The table lists the band gaps of 9 crystals of space group P2_1/c, calculated with LDA in GPAW. All calculations used structures previously relaxed with r2SCAN+D3(BJ). The mean atomic masses are determined by the formulas, not by the calculations. Band gaps calculated with LDA are usually smaller than measured ones.

```json
[
  {"crystal": "Se", "band gap (eV)": 1.113, "mean atomic mass (u)": 79},
  {"crystal": "ZnC2S4", "band gap (eV)": 0.000, "mean atomic mass (u)": 31},
  {"crystal": "As2S3", "band gap (eV)": 1.719, "mean atomic mass (u)": 49},
  {"crystal": "SnH20Se2C8Cl4", "band gap (eV)": 2.512, "mean atomic mass (u)": 15},
  {"crystal": "H3C8NOF2", "band gap (eV)": 0.926, "mean atomic mass (u)": 11},
  {"crystal": "SnBr4", "band gap (eV)": 2.287, "mean atomic mass (u)": 88},
  {"crystal": "P2S3", "band gap (eV)": 2.136, "mean atomic mass (u)": 32},
  {"crystal": "Te3Cl2", "band gap (eV)": 1.252, "mean atomic mass (u)": 91},
  {"crystal": "AsS", "band gap (eV)": 1.428, "mean atomic mass (u)": 53}
]
```

Of the crystals listed, SnH20Se2C8Cl4 has the largest band gap, 2.512 eV, and ZnC2S4 has the smallest, 0.000 eV. Knowing the band gap of a crystal in this table does not allow a useful estimate of its mean atomic mass.